### Calculated defect formation energy and maximum gap near the Fermi level of point defects in crystals that contain cadmium

The following table gathers calculated defect formation energy and maximum gap near the Fermi level for 13 point defects in crystals that contain cadmium. The calculations were performed in VASP 6.6.1 at the r2SCAN level.

```
crystal	crystal structure	defect	defect formation energy (eV)	max. gap near the Fermi level (eV)
CdPbTeSe	R3m	Te vacancy, cell of 27 atoms	1.881	0.24
Cd2SnO4	Pbam	Al interstitial, cell of 29 atoms	1.337	0.40
Cd4SiGeO8	P2/m	O vacancy (next to 1 Si), cell of 27 atoms	4.311	0.57
Cd2HgS3	P3m1	Hg-on-Cd antisite (site 2 of 2), cell of 24 atoms	1.214	0.64
Cd3Hg2S5	R3m	S-on-Hg antisite (site 2 of 2), cell of 30 atoms	2.263	0.75
Cd5HgS6	P3m1	Hg-on-Cd antisite (site 3 of 5), cell of 36 atoms	1.224	0.96
Cd3TeSe2	Cmc2_1	Se-on-Cd antisite (next to 3 Se and 1 Te), cell of 36 atoms	2.880	1.00
ZnCd6Se3S4	R3m	Se vacancy (site 3 of 3), cell of 41 atoms	2.777	1.22
ZnCd3Te4	P-43m	Cd-on-Zn antisite, cell of 32 atoms	-0.027	1.28
ZnCd2S3	Imm2	Cd-on-Zn antisite, cell of 30 atoms	0.398	1.76
Mg2ZnCdS4	R3m	S vacancy (next to 3 Mg and 1 Zn), cell of 31 atoms	4.448	1.93
CdS	wurtzite	S vacancy, cell of 35 atoms	1.509	1.97
Ga2CdO4	spinel	H interstitial, cell of 29 atoms	1.865	2.15
```

At 2.15 eV, the maximum gap near the Fermi level of the H interstitial in Ga2CdO4 is the largest in the table, whereas that of the Te vacancy in CdPbTeSe, at 0.24 eV, is the smallest. Knowing the defect formation energy of a crystal in this set would tell one little about its maximum gap near the Fermi level. For the other crystals the mean maximum gap near the Fermi level is 0.96 eV, while for the 4 that contain zinc it is 1.55 eV.

The defects are neutral, and their energies refer to atoms exchanged with the pure elements.